We calculated the volume per atom and density of 9 crystals that contain tantalum at the WC level with SIESTA. The values are listed in the table below. The mean atomic mass is fixed by the chemical formula and is therefore not a result of the calculations.

```
crystal      structure  mean atomic mass (u)  volume per atom (Å³)  density (g/cm³)
LaTaO4           I-4m2                    64                16.067            6.612
Ta2NbC3          P-3m1                    82                11.049           12.294
ScTaPb2O6         Amm2                    74                13.502            9.056
Cs2TaNbO6         Pmm2                    64                17.549            6.015
TaWC2             Pmm2                    97                10.877           14.840
TaAl              R-3m                   104                16.957           10.181
TaNb3Bi2As2       Pmm2                   128                20.152           10.583
Hf2TaC            Imm2                   137                16.221           14.074
Ti3TaSi2Ge2       Pmmm                    66                15.363            7.106
```

The values of density span the interval between 6.015 g/cm³, for Cs2TaNbO6, and 14.840 g/cm³, for TaWC2. As a rule, though not in every case, the mean atomic mass is higher for crystals whose density is higher. Ta2NbC3 and TaAl depart from this trend: Ta2NbC3 has the higher density (12.294 g/cm³ against 10.181 g/cm³), yet its mean atomic mass is lower (82 u against 104 u). The lower density of TaAl relative to Ta2NbC3, despite its heavier atoms, follows from its larger volume per atom, 16.957 Å³ compared with 11.049 Å³. Since density is mean atomic mass over volume per atom, the extra volume more than offsets the additional mass. Averaged over the 3 crystals that contain carbon, the density is 13.736 g/cm³. For the other crystals the average is 8.259 g/cm³.